### Bulk modulus and lattice parameter a of crystals of space group P-3m1 that contain antimony

This table covers bulk modulus and lattice parameter a for 9 crystals of space group P-3m1 that contain antimony. The numbers come from calculations. They were run in UPET with PET-OMat-S.

```
crystal      bulk modulus (GPa)  a (Å)
BaCaLi2Sb2                32.77   4.88
BaSrIn4Sb4                33.52   4.67
ScMn2Sb2                  37.20   4.37
In2AuSb3                  45.68   4.28
SrCaCu2Sb2                49.27   4.50
ZnNiSb2                   72.04   4.28
ZnFe2HgSb4                76.32   4.26
CrFeSb2                   81.11   4.03
Mn3Zn2Co6Sb              161.37   4.09
```

A higher bulk modulus mostly goes with a smaller lattice parameter a. The link is not strict. Not every pair fits. SrCaCu2Sb2 has the higher bulk modulus, 49.27 GPa compared with 37.20 GPa for ScMn2Sb2. Its lattice parameter a, 4.50 Å, is larger than the 4.37 Å of ScMn2Sb2.